Computed lattice parameter c, volume per atom and minimum direct gap across crystals of space group I4_1/amd that contain selenium

The table below lists lattice parameter c, volume per atom and minimum direct gap for 7 crystals of space group I4_1/amd that contain selenium, all calculated at the r2SCAN level with VASP 6.6.1.

```
crystal    c (Å)  volume per atom (Å³)  minimum direct gap (eV)
ZrSe2    11.3674                 26.98                      0.6
LuVSe4    7.5450                 26.81                      0.6
YVSe4     7.5749                 27.79                      0.7
HfTiSe4   7.9193                 25.75                      1.1
HfSiSe4   7.8364                 24.46                      1.3
ZrSiSe4   7.8319                 24.99                      1.3
LiInSe2  11.1570                 21.93                      1.4
```

Where the minimum direct gap is larger, the volume per atom is usually smaller. Against this trend, YVSe4 has a larger minimum direct gap than LuVSe4 (0.7 eV and 0.6 eV), but its volume per atom of 27.79 Å³ is larger than the 26.81 Å³ of LuVSe4.